# Point defects in crystals that contain oxygen: change in volume per atom and maximum atomic spin moment

This table contains change in volume per atom and maximum atomic spin moment of 14 point defects in crystals that contain oxygen. The values come from PBEsol calculations run in VASP.

\begin{tabular}{lrrrr}
\hline
crystal & crystal structure & defect & change in volume (\%) & max. spin moment of an atom (μB) \\
\hline
BiFeO3 & R3c & Mg-doped, cell of 30 atoms & -4.12 & 3.613 \\
Ba2NbFeO6 & P4/mmm & 4.17\% Cl & 4.45 & 3.357 \\
NaCdO2 & R-3m & 14.3\% Mn & -2.74 & 1.847 \\
MgZnO2 & P4/mmm & Cu-doped, −1.5\% biaxial strain in the (001) plane, cell of 32 atoms & 0.53 & 0.552 \\
KAlSiO4 & P6\_3 & 4.17\% N & 0.74 & 0.494 \\
BaSrTi2O6 & P4mm & 16.7\% N & 1.44 & 0.471 \\
MgAlInO4 & R3m & Au-doped, cell of 28 atoms & 2.70 & 0.459 \\
Ba2ZrSnO6 & P4/mmm & P-doped, cell of 40 atoms & 3.74 & 0.302 \\
LiAlO2 & R-3m & Pb-doped, +1\% biaxial strain in the (0001) plane, cell of 52 atoms & 1.59 & 0.277 \\
Si2GeO6 & C2 & In-doped, cell of 36 atoms & 3.56 & 0.122 \\
SiO2 & P4\_12\_12 & Ga-doped, cell of 24 atoms & 4.31 & 0.120 \\
Ga3InO6 & R3 & 8.33\% Zn & 0.20 & 0.112 \\
ScGaO3 & R3c & Zn-doped, cell of 40 atoms & -0.54 & 0.109 \\
LuH3O3 & P6\_3 & Zr-doped, cell of 28 atoms & -0.76 & 0.044 \\
\hline
\end{tabular}

Within this set, maximum atomic spin moment does not follow change in volume per atom in any clear way. Of all entries, Mg-doped BiFeO3 shows the largest maximum atomic spin moment (3.613 μB) and Zr-doped LuH3O3 the smallest (0.044 μB).